**Crystals of space group Imma: band gaps**

The table that follows gathers 8 crystals of space group Imma together with their band gaps. The values are not measured but calculated, with WC as implemented in FLEUR. The geometries come from an earlier relaxation with r2SCAN. I have included the mean atomic mass for reference. It is taken from the formula, not computed. As is common with WC, the calculated band gaps are usually smaller than those found in measurements.

| crystal | band gap (eV) | mean atomic mass (u) |
|---|---|---|
| CaTiO3 | 2.2 | 27.19 |
| YAlO3 | 4.3 | 32.78 |
| Al2CdS2O2 | 1.1 | 37.50 |
| LuAlO3 | 4.5 | 49.99 |
| NiBiO3 | 0.0 | 63.13 |
| HfSnS4 | 0.3 | 70.91 |
| SiSn2 | 0.0 | 88.50 |
| SrPdPt | 0.0 | 129.71 |

I have separated the 3 crystals that contain aluminium from the rest. Their mean band gap is 3.3 eV, against 0.5 eV for the others. On the whole, crystals with a larger band gap have a lower mean atomic mass, although there are exceptions. Consider LuAlO3 and CaTiO3. The band gap is 4.5 eV for LuAlO3 and 2.2 eV for CaTiO3, so LuAlO3 has the larger band gap. Its mean atomic mass, however, is higher: 49.99 u, as against 27.19 u.